The table below lists the band gaps of 12 crystals of two elements, calculated with r2SCANh in VASP 6.6.1. Prior to these calculations, the crystal structures were relaxed with PBEsol. The mean atomic mass requires no calculation. It is obtained from the formula of each crystal.

<table>
<tr><th>crystal</th><th>structure</th><th>band gap (eV)</th><th>mean atomic mass (u)</th></tr>
<tr><td>NbP</td><td>I4_1md</td><td>0.0</td><td>62</td></tr>
<tr><td>CaH2</td><td>fluorite</td><td>1.1</td><td>14</td></tr>
<tr><td>ZnO</td><td>wurtzite</td><td>2.1</td><td>41</td></tr>
<tr><td>ZnTe</td><td>zinc blende</td><td>2.5</td><td>96</td></tr>
<tr><td>AlP</td><td>wurtzite</td><td>2.8</td><td>29</td></tr>
<tr><td>Ta2O5</td><td>Pmmn</td><td>3.4</td><td>63</td></tr>
<tr><td>BeSe</td><td>zinc blende</td><td>3.6</td><td>44</td></tr>
<tr><td>TiO2</td><td>P4_2/nmc</td><td>3.7</td><td>27</td></tr>
<tr><td>MnF2</td><td>rutile</td><td>4.3</td><td>31</td></tr>
<tr><td>FeF3</td><td>R-3c</td><td>4.4</td><td>28</td></tr>
<tr><td>HfO2</td><td>P3_221</td><td>5.8</td><td>70</td></tr>
<tr><td>HfO2</td><td>Pbcn</td><td>6.2</td><td>70</td></tr>
</table>

There is no evident relation in this table between the mean atomic mass of a crystal and its band gap. A mean band gap of 4.2 eV is found for the 5 crystals that contain oxygen, compared with 2.7 eV for the rest of the table. A similar mean atomic mass, 62 u for NbP and 63 u for Ta2O5, does not imply a similar band gap: the values are 0.0 eV and 3.4 eV. The band gap ranges from 0.0 eV for NbP to 6.2 eV for HfO2 (Pbcn).